### The electron affinity, band gap and ionisation energy of films that contain oxygen

In the following table you will find 17 films that contain oxygen together with their electron affinity, band gap and ionisation energy. All of these numbers were calculated with PBE+D3 in CP2K 2026.2. All structures come from an earlier relaxation with PBE.

| crystal | crystal structure | film | electron affinity (eV) | band gap (eV) | ionisation energy (eV) |
|---|---|---|---|---|---|
| Na2BiSbO4(100) | C2 | 8.8 Å | 3.75 | 1.788 | 5.534 |
| CuBiSeO(100) | P4/nmm | 4.0 Å | 3.58 | 0.416 | 3.995 |
| SiO2(010) | Pna2_1 | 14.3 Å | 4.04 | 4.081 | 8.123 |
| Mg3Zn2O5(100) | C2/m | 8.7 Å | 4.10 | 0.000 | 4.243 |
| RbLaO2(11-20) | R-3m | 7.5 Å | 1.09 | 2.063 | 3.151 |
| MgZn3O4(11-20) | P3m1 | 8.2 Å | 4.30 | 1.647 | 5.947 |
| Ag2O3(010) | Fdd2 | 6.5 Å | 6.81 | 0.149 | 6.955 |
| Ga2O3(10-11) | R-3c | 8.4 Å | 5.55 | 1.778 | 7.330 |
| MgZnO2(10-10) | R-3m | 4.4 Å | 3.27 | 0.848 | 4.113 |
| GeSnO4(110) | I4_1md | 7.0 Å | 6.54 | 1.554 | 8.090 |
| La2SO2(11-20) | P-3m1 | 8.1 Å | 1.61 | 2.479 | 4.088 |
| SnSiO4(100) | P-42_1m | 6.8 Å | 5.85 | 1.912 | 7.767 |
| AlInO3(11-20) | R3c | 5.2 Å | 5.00 | 1.501 | 6.501 |
| Al2O3(11-20) | R-3c | 7.2 Å | 3.88 | 3.137 | 7.019 |
| GeO2(100) | Pbcn | 6.6 Å | 6.52 | 1.842 | 8.362 |
| NaLaO2(110) | I4_1/amd | 5.1 Å | 1.92 | 0.997 | 2.912 |
| AlPO4(001) | P2_1 | 13.5 Å | 3.32 | 4.495 | 7.818 |

A higher ionisation energy usually goes with a larger electron affinity here. The tendency does not hold for SiO2(010) and Ag2O3(010). The ionisation energy of SiO2(010) is 8.123 eV and that of Ag2O3(010) is 6.955 eV, but the electron affinity of SiO2(010), 4.04 eV, is smaller than the 6.81 eV of Ag2O3(010). Comparing AlPO4(001) with MgZn3O4(11-20) gives another exception. With 7.818 eV against 5.947 eV, the ionisation energy of AlPO4(001) is higher, whereas its electron affinity is smaller: 3.32 eV against 4.30 eV. The 3 crystals that contain lanthanum have a mean ionisation energy of 3.384 eV, the others one of 6.557 eV. The ionisation energy of SnSiO4(100) (7.767 eV) is close to that of AlPO4(001) (7.818 eV). Their electron affinities, however, differ clearly, at 5.85 eV and 3.32 eV. The highest ionisation energy in the table belongs to GeO2(100), at 8.362 eV, and the lowest to NaLaO2(110), at 2.912 eV.